### Surface energy and mean nearest-neighbour distance for a set of films that contain tungsten

The table below gives the calculated surface energy and mean nearest-neighbour distance of 10 films that contain tungsten, obtained with PET-OMAD-S in UPET 0.3.1.

| crystal | crystal structure | film | surface energy (J/m²) | mean nearest-neighbour distance (Å) |
|---|---|---|---|---|
| WO2(001) | P4_2/mnm | 4.1 Å | 2.00 | 1.95 |
| TiWSi2(010) | P-6m2 | 4.5 Å | 2.22 | 2.51 |
| WSi2(110) | I4/mmm | 9.1 Å | 2.25 | 2.53 |
| NbWSi2Ge2(010) | Cm | 8.2 Å | 2.31 | 2.60 |
| W3MoSi8(010) | Cmmm | 7.9 Å | 2.47 | 2.55 |
| WMoSi4(100) | C2/m | 8.1 Å | 2.49 | 2.55 |
| WMo4(010) | Fmmm | 8.8 Å | 3.08 | 2.64 |
| WMo(010) | Pmm2 | 11.1 Å | 3.26 | 2.66 |
| NbW4(110) | I4/mmm | 6.7 Å | 3.28 | 2.67 |
| Ti2W3(100) | C2/m | 12.9 Å | 3.32 | 2.62 |

Of these crystals, Ti2W3(100) has the highest surface energy, at 3.32 J/m², whilst WO2(001) has the lowest surface energy, at 2.00 J/m². The mean nearest-neighbour distance generally follows the surface energy: where one is higher, the other is usually larger.

Compare Ti2W3(100) and WMo(010): 3.32 J/m² against 3.26 J/m² for the surface energy, but 2.62 Å against 2.66 Å for the mean nearest-neighbour distance, so the mean nearest-neighbour distance of Ti2W3(100) is smaller despite its higher surface energy. The mean surface energy is 2.35 J/m² for the 5 crystals that contain silicon and 2.99 J/m² for the others.